### Maximum shift of a host atom, outward shift of the neighbours and defect formation energy for point defects in crystals that contain tungsten: calculated values

The following table holds calculated values of the maximum shift of a host atom, outward shift of the neighbours and defect formation energy for 19 point defects in crystals that contain tungsten. The calculations were done with PET-OMat-S in UPET 0.3.1.

| crystal | crystal structure | defect | max. shift of a host atom (Å) | mean outward shift of neighbours (Å) | defect formation energy (eV) |
|---|---|---|---|---|---|
| WMo7 | Im-3m | Mo-on-W antisite, cell of 32 atoms | 0.00 | 0.0 | 0.00 |
| W3Mo2 | I4/mmm | Mo-on-W antisite (next to 8 W), cell of 25 atoms | 0.00 | 0.0 | -0.02 |
| NbW3 | Cmmm | W-on-Nb antisite, cell of 36 atoms | 0.02 | 0.0 | -0.12 |
| Ti2WMoH2 | Cm | W-on-Mo antisite, cell of 24 atoms | 0.03 | 0.0 | 0.13 |
| TaWS4 | – | W-on-Ta antisite, sheet, cell of 36 atoms | 0.04 | 0.0 | 0.56 |
| HfW2 | cubic Laves | W vacancy, cell of 23 atoms | 0.04 | 0.0 | 3.42 |
| Co3W | P6_3/mmc | Co-on-W antisite, cell of 24 atoms | 0.04 | 0.0 | 0.76 |
| Ti3WC4 | R-3m | C vacancy (next to 3 Ti and 3 W), cell of 31 atoms | 0.06 | 0.1 | 0.04 |
| WS2 | – | W-on-S antisite, sheet, cell of 36 atoms | 0.07 | 0.0 | 8.66 |
| TaWMoN3 | P3m1 | N vacancy (next to 3 Ta and 3 W), cell of 23 atoms | 0.07 | 0.0 | 1.93 |
| W2MoS6 | – | S vacancy (next to 3 W), sheet, cell of 26 atoms | 0.07 | 0.0 | 2.99 |
| TiNbAl12W2 | Pmmm | Ti-on-Al antisite (site 4 of 6), cell of 32 atoms | 0.07 | 0.0 | 0.28 |
| Ti3WC2 | Ima2 | Ti vacancy (site 2 of 2), cell of 23 atoms | 0.10 | 0.0 | 4.20 |
| WMo2Si6 | C222 | Mo vacancy, cell of 35 atoms | 0.11 | -0.1 | 2.88 |
| WMo3Si8 | C2/m | Si vacancy (site 2 of 4), cell of 35 atoms | 0.12 | 0.0 | 2.21 |
| Hf2TiWC4 | C2/m | W vacancy, cell of 31 atoms | 0.12 | 0.1 | 5.40 |
| NbWSi3Ge | Pm | W vacancy (next to 4 Ge and 6 Si), cell of 23 atoms | 0.15 | 0.0 | 3.62 |
| Al5NiW2 | P4/mmm | Al vacancy (next to 6 Al, 2 Ni and 4 W), cell of 31 atoms | 0.15 | -0.1 | 2.44 |
| WMoAsP3 | Cm | As vacancy, cell of 35 atoms | 0.17 | 0.0 | 1.25 |

The maximum shift of a host atom and the defect formation energy broadly rise together: the crystals with a larger maximum shift of a host atom mostly have a higher defect formation energy. This does not hold for the As vacancy in WMoAsP3 and the W-on-S antisite in WS2. The maximum shift of a host atom of the As vacancy in WMoAsP3 is larger (0.17 Å against 0.07 Å), but its defect formation energy is lower, at 1.25 eV against 8.66 eV.

A further exception is found for the N vacancy in TaWMoN3 and the W vacancy in HfW2: the N vacancy in TaWMoN3 has the larger maximum shift of a host atom (0.07 Å against 0.04 Å), yet its defect formation energy is lower than that of the W vacancy in HfW2 (1.93 eV against 3.42 eV). The defect formation energy is highest for the W-on-S antisite in WS2 (8.66 eV) and lowest for the W-on-Nb antisite in NbW3 (-0.12 eV). A mean defect formation energy of 4.07 eV is found for the 3 crystals that contain sulfur, compared with 1.78 eV for the rest.